### Values of outward shift of the neighbours, defect formation energy and maximum shift of a host atom for a set of point defects in crystals that contain germanium

We look at 13 point defects in crystals that contain germanium in this table. The columns hold the outward shift of the neighbours, defect formation energy and maximum shift of a host atom. Every value was calculated with CP2K 2026.2 using LDA.

| crystal | crystal structure | defect | mean outward shift of neighbours (Å) | defect formation energy (eV) | max. shift of a host atom (Å) |
|---|---|---|---|---|---|
| GeSb2Te2Se2 | R3m | Ge-on-Se antisite (next to 3 Sb), cell of 28 atoms | -0.151 | 0.7 | 0.291 |
| Si14GeSn | P-42m | Si vacancy (site 5 of 5), cell of 31 atoms | -0.144 | 3.7 | 0.162 |
| Ge7Sn | Pmn2_1 | Ge-on-Sn antisite, cell of 32 atoms | -0.110 | 0.3 | 0.133 |
| GeSb2Te4 | R3m | Te vacancy (next to 3 Sb), cell of 27 atoms | -0.100 | 1.6 | 0.172 |
| GeBi2Sb2Te7 | P3m1 | Sb-on-Bi antisite (site 1 of 2), cell of 36 atoms | -0.047 | 0.2 | 0.060 |
| ZnGeSb2 | I-42d | Sb vacancy, cell of 31 atoms | -0.038 | 1.8 | 0.519 |
| Ge2SnSe2S | P3m1 | Sn-on-Ge antisite (next to 3 S and 3 Se), cell of 24 atoms | 0.076 | -0.2 | 0.102 |
| Ge3Sn3Te5S | P1 | S-on-Sn antisite (next to 2 S and 4 Te), cell of 24 atoms | 0.091 | 1.1 | 0.406 |
| Si2Ge3Sn | P3m1 | Sn-on-Ge antisite (site 1 of 6), cell of 48 atoms | 0.109 | 0.2 | 0.133 |
| Ge3Sn | Cm | Sn-on-Ge antisite (site 2 of 9), cell of 24 atoms | 0.110 | 0.1 | 0.147 |
| Ge2SnTe2Se | P3m1 | Te-on-Ge antisite (next to 6 Te), cell of 24 atoms | 0.130 | 1.3 | 0.210 |
| GeSeS | – | S vacancy, sheet, cell of 35 atoms | 0.280 | 0.8 | 0.284 |
| GeBiSbTe4 | R3m | Te-on-Ge antisite, cell of 28 atoms | 0.282 | 0.9 | 0.297 |

Start with the extremes. The Te-on-Ge antisite in GeBiSbTe4 has the largest outward shift of the neighbours in the table, at 0.282 Å. The Ge-on-Se antisite in GeSb2Te2Se2 has the smallest, at -0.151 Å. Look at the outward shift of the neighbours and maximum shift of a host atom columns side by side. No clear trend appears in this set. Compare two groups. Group one: the 3 crystals that contain sulfur, with a mean outward shift of the neighbours of 0.149 Å. Group two: the rest, with 0.004 Å. These are neutral defects. Their energies are given for atoms exchanged with the pure elements.